The band gaps tabulated here were calculated for 8 crystals of space group R3m. The calculations used WC and were run in Quantum ESPRESSO. The crystal structures were relaxed beforehand with PBEsol, a different method from the one used for the values here. The column for mean atomic mass follows from each formula alone and is independent of the calculations.

<table>
<tr><th>crystal</th><th>band gap (eV)</th><th>mean atomic mass (u)</th></tr>
<tr><td>Al2O3</td><td>4.1</td><td>20.39</td></tr>
<tr><td>ZrHfAl4C5</td><td>0.0</td><td>39.79</td></tr>
<tr><td>GaBAs2</td><td>0.2</td><td>57.59</td></tr>
<tr><td>TaNbCN</td><td>0.0</td><td>74.97</td></tr>
<tr><td>GaBP2</td><td>0.3</td><td>35.62</td></tr>
<tr><td>Rb2K2ZnP2</td><td>0.9</td><td>53.78</td></tr>
<tr><td>GaBSb2</td><td>0.0</td><td>81.01</td></tr>
<tr><td>Hg5Se2S3</td><td>0.0</td><td>125.71</td></tr>
</table>

Crystals with a higher mean atomic mass tend, on the whole, to have a smaller band gap. One departure from the trend involves GaBAs2 and ZrHfAl4C5. The mean atomic mass is 57.59 u for GaBAs2 and 39.79 u for ZrHfAl4C5, whereas the band gap is 0.2 eV and 0.0 eV respectively, so the band gap of GaBAs2 is larger despite its higher mean atomic mass. Moving down the group within the series GaBP2 0.3 eV, GaBAs2 0.2 eV, GaBSb2 0.0 eV, the band gap goes down each time.